**Results for films that contain zinc: mean nearest-neighbour distance and surface energy**

Calculations with SevenNet-0+D3(BJ) in SevenNet gave the mean nearest-neighbour distance and surface energy listed here for 16 films that contain zinc.

```
crystal,crystal structure,film,mean nearest-neighbour distance (Å),surface energy (J/m²)
ZnSiN2(11-20),R-3m,7.1 Å,1.905,2.379
InGaZnO4(11-20),R3m,5.0 Å,1.949,1.311
MgZn2O3(100),Cmc2_1,14.6 Å,1.957,1.238
ZnGaTlO4(11-20),R3m,5.1 Å,1.960,1.042
MgZnO2(101),I4_1/amd,7.7 Å,2.038,1.647
Mg2ZnO3(001),Immm,18.1 Å,2.077,2.491
Ba3ZnN2O(110),P4/mmm,11.5 Å,2.269,0.432
Mg2ZnCdS4(11-20),P3m1,8.1 Å,2.376,0.699
Zn5Te2Se2S(11-20),R3m,6.1 Å,2.434,0.490
ZnCdSe2(11-20),P3m1,8.3 Å,2.481,0.432
ZnCdTeSe(11-20),R3m,4.4 Å,2.505,0.362
Zn6Te5Se(100),C2,12.7 Å,2.548,0.417
ZnTe(10-10),wurtzite,3.7 Å,2.585,0.334
Sr2ZnBiP(010),P2_1/m,8.9 Å,2.610,0.823
ZnHg2Te2Se(100),I-4m2,9.0 Å,2.619,0.288
ZnCdTe2(11-20),P3m1,8.8 Å,2.665,0.322
```

On the whole, the surface energy fell as the mean nearest-neighbour distance rose, though not in every case. This did not hold for Sr2ZnBiP(010) and Ba3ZnN2O(110). Sr2ZnBiP(010) had a larger mean nearest-neighbour distance (2.610 Å, against 2.269 Å for Ba3ZnN2O(110)), and yet its surface energy was higher: 0.823 J/m² against 0.432 J/m². For surface energy, the extremes were Mg2ZnO3(001) at 2.491 J/m² and ZnHg2Te2Se(100) at 0.288 J/m². For the crystals that contain tellurium, 6 in all, the mean surface energy came to 0.369 J/m². The others averaged 1.249 J/m².